Crystals of space group Cm that contain silicon compared by densities

The table below lists the densities of 15 crystals of space group Cm that contain silicon, as calculated with PBE in VASP. Of the quantities listed, only the mean atomic mass is independent of the calculations, since it is fixed by the formula.

```
crystal	density (g/cm³)	mean atomic mass (u)
Zn5Ag2SiTe8	5.438	99.5
Si3Bi2TeSe2	6.471	98.5
Ta2Si2Ge	9.677	98.1
RbZr2Si3	3.733	58.7
TaSi5	5.890	53.6
Si5As3	3.398	45.6
Ti7Si16	3.837	34.1
Si7Ge	2.686	33.7
NbSiN3	3.900	32.6
Si13C3	2.546	25.1
Si2C	2.914	22.7
Si2B3	2.784	17.7
LiSi2C2	1.921	17.4
SiC7	3.349	14.0
SiB6	2.088	13.3
```

The table shows a broad tendency for the mean atomic mass to follow the density: where the density is higher, the mean atomic mass is usually higher too. SiC7 departs from this trend. Its density is higher than that of Si13C3 (3.349 g/cm³ against 2.546 g/cm³), yet its mean atomic mass is lower (14.0 u against 25.1 u).

Density is the mean atomic mass divided by the volume per atom. For Si13C3, the volume per atom is 16.35 Å³, against 6.95 Å³ for SiC7, and this larger volume more than offsets its heavier atoms. That is why Si13C3 is the less dense crystal. Within this set, the highest density belongs to Ta2Si2Ge (9.677 g/cm³), while the lowest density is found for LiSi2C2 (1.921 g/cm³). Separating out the 4 crystals that contain carbon gives a mean density of 2.683 g/cm³ for this group and 4.537 g/cm³ for the others.